## Computed density of states near the Fermi level and distance to the site's neighbours of selected oxygen-doped crystals

We computed the density of states near the Fermi level and distance to the site's neighbours of 12 oxygen-doped crystals with r2SCAN in the unnamed plane-wave code. The values are listed below.

\begin{tabular}{lrrrr}
\hline
crystal & crystal structure & defect & DOS within 0.4 eV of the Fermi level (states/eV per atom) & mean distance to neighbours (Å) \\
\hline
Sc2C & CdI2 type & O-doped, cell of 27 atoms & 0.8 & 2.2840 \\
V3GeN & Cmcm & O-doped, cell of 30 atoms & 0.7 & 2.0308 \\
Ni3P & I-4 & O-doped, cell of 32 atoms & 0.7 & 2.3626 \\
Zr6CN3 & R3 & O-doped, cell of 40 atoms & 0.5 & 2.3249 \\
Y3SnC & Pm-3m & O-doped, cell of 35 atoms & 0.5 & 2.4476 \\
Hf8CN4 & R-3m & O-doped, cell of 26 atoms & 0.4 & 2.2826 \\
HfTi4N5 & R-3m & O-doped, cell of 40 atoms & 0.4 & 2.2135 \\
Zr3C2N & P-31m & O-doped, cell of 36 atoms & 0.3 & 2.3874 \\
Zr4HfC2N3 & Cm & O-doped, cell of 30 atoms & 0.3 & 2.3811 \\
Hf5C2N3 & R-3m & O-doped, cell of 30 atoms & 0.2 & 2.3768 \\
AlGa2PN2 & P3m1 & O-doped, cell of 36 atoms & 0.1 & 2.0813 \\
TaNbN2 & Imm2 & O-doped, cell of 32 atoms & 0.1 & 2.2484 \\
\hline
\end{tabular}

The distance to the site's neighbours does not follow the density of states near the Fermi level in any obvious way here. If the table is split into the 7 crystals that contain carbon and the others, the mean distance to the site's neighbours is 2.3549 Å for the first group and 2.1873 Å for the second. At the two ends of the range in distance to the site's neighbours are O-doped Y3SnC, with 2.4476 Å, and O-doped V3GeN, with 2.0308 Å.